Below are mean nearest-neighbour distance, longitudinal speed of sound and Debye temperature for 6 crystals of space group P2/m. All numbers come from our own PBE calculations in CP2K.

| crystal | mean nearest-neighbour distance (Å) | longitudinal speed of sound (km/s) | elastic Debye temperature (K) |
|---|---|---|---|
| RuOsAs4 | 2.472 | 5.68 | 437.51 |
| Al2CuRh | 2.599 | 5.76 | 409.02 |
| BiVO4 | 1.963 | 5.63 | 383.42 |
| LuScF6 | 2.162 | 5.16 | 360.60 |
| LaLuF6 | 2.296 | 4.44 | 305.38 |
| Al2CuAg | 2.708 | 4.72 | 294.22 |

Al2CuAg has the largest mean nearest-neighbour distance in the table, at 2.708 Å, and BiVO4 the smallest, at 1.963 Å. The Debye temperature does not follow the mean nearest-neighbour distance in any clear way here.